# Calculated volume per atom and density of crystals that contain arsenic

We begin with a table of 11 crystals that contain arsenic and their volume per atom and density. The values come from calculations with CHGNet 0.3.0, carried out in the chgnet package. We should keep in mind that the mean atomic mass is taken from the formula. It is not a calculated result.

```
crystal,structure,mean atomic mass (u),volume per atom (Å³),density (g/cm³)
La2Au2SnAs,P-6m2,144.2,25.38,9.44
Y2GaIn2As,Amm2,92.0,24.05,6.35
Ga5Sb3As2,R3m,86.4,27.25,5.26
BaNi2As2,C2/m,80.9,20.49,6.56
Ga3SbAs2,P3m1,80.1,25.71,5.17
Al2Ga2Sb3As,R3m,79.2,27.90,4.71
CaZn2As2,P-3m1,64.1,21.57,4.94
AlAs,NiAs type,51.0,18.62,4.54
Mn2BiAsO6,R3,49.0,13.40,6.07
BAs,wurtzite,42.9,14.06,5.06
Zn2As2O7,C2/m,35.7,12.44,4.76
```

- There is a tendency in the table for the density to be higher where the mean atomic mass is higher.
- The tendency is not without exceptions. Compare Al2Ga2Sb3As with Mn2BiAsO6: the mean atomic mass of Al2Ga2Sb3As, 79.2 u, is higher than the 49.0 u of Mn2BiAsO6, and yet the density of Al2Ga2Sb3As, 4.71 g/cm³, is lower than that of Mn2BiAsO6, 6.07 g/cm³.
- Although the atoms of Al2Ga2Sb3As are heavier, it is the less dense of the two. They take up more room, 27.90 Å³ per atom against 13.40 Å³ for Mn2BiAsO6, and since density is the mean atomic mass divided by the volume per atom, this explains the difference.
- Among the crystals in the table, La2Au2SnAs has the highest density (9.44 g/cm³), and AlAs has the lowest density (4.54 g/cm³).